Electron affinity, ionisation energy and minimum direct gap in films that contain rubidium

Calculations with HSE06@PBE in GPAW gave the electron affinity, ionisation energy and minimum direct gap of 15 films that contain rubidium. The table shows the results. A separate relaxation with PBE gave the crystal structures used here.

\begin{tabular}{lrrrrr}
\hline
crystal & crystal structure & film & electron affinity (eV) & ionisation energy (eV) & minimum direct gap (eV) \\
\hline
RbClO3(11-20) & R3m & 12.1 Å & 0.8 & 7.46 & 6.728 \\
RbF(001) & rock salt & 14.4 Å & 0.7 & 7.44 & 6.784 \\
CsRbAu2Se2(010) & – & 11 Å, Rb at the surface & 2.2 & 4.67 & 2.429 \\
CsRbI2(11-20) & R-3m & 10.8 Å & 1.6 & 5.91 & 4.325 \\
RbH(001) & rock salt & 12.1 Å & 0.7 & 4.26 & 3.990 \\
Rb2O(10-11) & R-3m & 7.3 Å & 1.3 & 2.99 & 1.731 \\
Rb5H4Cl(001) & I4/mmm & 12.4 Å & 0.7 & 4.35 & 3.626 \\
Rb2SnF6(10-10) & P-3m1 & 10.7 Å & 1.7 & 9.30 & 7.670 \\
CsRbPtCl6(110) & F-43m & 7.4 Å & 4.3 & 7.90 & 3.577 \\
Cs3RbK2Au6Se6(010) & – & 11 Å, K at the surface & 2.3 & 4.73 & 2.392 \\
CsRbF2(11-20) & R-3m & 8.4 Å & 0.7 & 6.94 & 6.200 \\
RbAlO2(010) & Pna2\_1 & 11.9 Å & 1.5 & 5.84 & 4.389 \\
RbLuSO(11-20) & R3m & 7.4 Å & 1.6 & 5.00 & 3.443 \\
Rb2S(111) & – & 9 Å, Rb at the surface & 1.0 & 3.62 & 2.760 \\
CsRbH2(11-20) & R-3m & 4.4 Å & 0.7 & 3.92 & 3.186 \\
\hline
\end{tabular}

In most cases, a higher ionisation energy comes with a larger minimum direct gap. CsRbPtCl6(110) and RbAlO2(010) go against this trend. CsRbPtCl6(110) has the higher ionisation energy of the two, 7.90 eV against 5.84 eV. Yet its minimum direct gap is smaller: 3.577 eV against 4.389 eV. The minimum direct gap ranges from 1.731 eV for Rb2O(10-11) to 7.670 eV for Rb2SnF6(10-10). The 3 crystals that contain fluorine have a mean minimum direct gap of 6.885 eV. The others have a mean of 3.548 eV.